# How crystals of space group Imm2 that contain tellurium compare in band gaps

What follows are the calculated band gaps of 11 crystals of space group Imm2 that contain tellurium. The method was SCAN, and the program was VASP 6.6.1. A separate method, r2SCAN, was used to relax the structures first. The calculations did not produce the mean atomic mass. It follows from the formula of each crystal.

| crystal | mean atomic mass (u) | band gap (eV) |
|---|---|---|
| Cd5TeSeS3 | 86 | 0.8 |
| Cu2GeTe3 | 97 | 0.0 |
| Zn5TeSeS3 | 63 | 1.5 |
| GaBiTeS2 | 94 | 1.1 |
| Cd2HgTe2S | 119 | 0.2 |
| Hg5TeSeS3 | 131 | 0.0 |
| Mg2Zn2CdTe5 | 93 | 1.7 |
| BiAs3Te4Se2 | 110 | 0.0 |
| In3BiTe4Se2 | 122 | 0.0 |
| Zn5Te2Se2S | 77 | 1.4 |
| BiP3Te4Se2 | 97 | 0.0 |

Look down the table, and a pattern appears. A higher mean atomic mass generally goes with a smaller band gap. The tendency does not hold for Cd2HgTe2S and Cu2GeTe3. Of the two, Cd2HgTe2S has the higher mean atomic mass, at 119 u compared with 97 u. But its band gap of 0.2 eV is larger than the 0.0 eV of Cu2GeTe3. Among the crystals, 3 contain zinc. Their mean band gap is 1.5 eV, compared with 0.3 eV for the others. The series Zn5TeSeS3 1.5 eV, Cd5TeSeS3 0.8 eV, Hg5TeSeS3 0.0 eV swaps one element for the next one down its group. Each swap lowers the band gap.